Using GPAW at the PBEsol level, we have calculated the band gap and formation energy of 19 crystals that contain oxygen, and the table below sets them side by side.

```
crystal                  band gap (eV)  formation energy (eV/atom)
RbO (rock salt)                   0.00                     −0.3952
Zn4S3O (P3m1)                     0.73                     −0.8941
YAuTeO (P3m1)                     0.00                     −1.3734
MgPtO2 (R-3m)                     0.00                     −1.4587
TiPbTeO2 (P4mm)                   0.33                     −1.6415
TiPbSeO2 (Pmm2)                   0.00                     −1.6836
Sc2MoN2O2 (P-6m2)                 0.00                     −1.8476
WSiO4 (Pnna)                      0.00                     −1.9136
TiCO4 (F-43m)                     3.50                     −2.0122
Nb2WMoO8 (Pmmm)                   0.00                     −2.2729
Nb2WMoO10 (P-4m2)                 0.00                     −2.3185
Si3SnO8 (Pmmm)                    3.06                     −2.3313
CaLaMn2O6 (Fm-3m)                 0.00                     −2.4875
ZrHfW2O8 (C222)                   0.00                     −2.5194
YVO3 (cubic perovskite)           0.00                     −2.7444
La2AlNiO6 (P4/mmm)                0.00                     −2.7929
CaHf4O8 (R-3m)                    0.00                     −3.0956
SrZrO3 (P4mm)                     3.35                     −3.3457
CeHfO4 (P4/mmm)                   1.91                     −3.4478
```

Setting the band gap beside the formation energy, we see no recognizable trend in the values of this table.